The table below lists the mean nearest-neighbour distance and work function of 10 films with (0001) faces. All values were calculated with PBEsol using GPAW.

| crystal | crystal structure | film | mean nearest-neighbour distance (Å) | work function (eV) |
|---|---|---|---|---|
| Co(0001) | – | 10 Å, Co at the surface | 2.41 | 5.143 |
| MgAl2(0001) | – | 7 Å, Al at the surface | 2.96 | 4.112 |
| Ge(0001) | P6_3/mmc | 17.4 Å | 2.87 | 4.242 |
| Zn(0001) | hcp | 11.6 Å | 2.64 | 4.271 |
| Cu(0001) | hcp | 4.2 Å | 2.50 | 4.910 |
| NbSi2(0001) | P6_222 | 11.0 Å | 2.57 | 4.127 |
| CrSn2(0001) | P6_222 | 5.0 Å | 2.81 | 4.163 |
| Ge2Sn2Br(0001) | – | 14 Å, H-capped, Br at the surface | 2.51 | 5.673 |
| Cu6RhSn(0001) | – | 8 Å, Rh at the surface | 2.57 | 4.926 |
| TaNbGe4(0001) | – | 9 Å, Nb at the surface | 2.63 | 4.251 |

Crystals with a larger mean nearest-neighbour distance tend to have a smaller work function. Comparison of Zn(0001) with NbSi2(0001) shows a departure from this pattern. The mean nearest-neighbour distance of Zn(0001) is larger (2.64 Å compared with 2.57 Å), whereas its work function is larger (4.271 eV compared with 4.127 eV). Of all entries, the work function of Ge2Sn2Br(0001) is the largest, with 5.673 eV. The work function of MgAl2(0001) is the smallest, with 4.112 eV.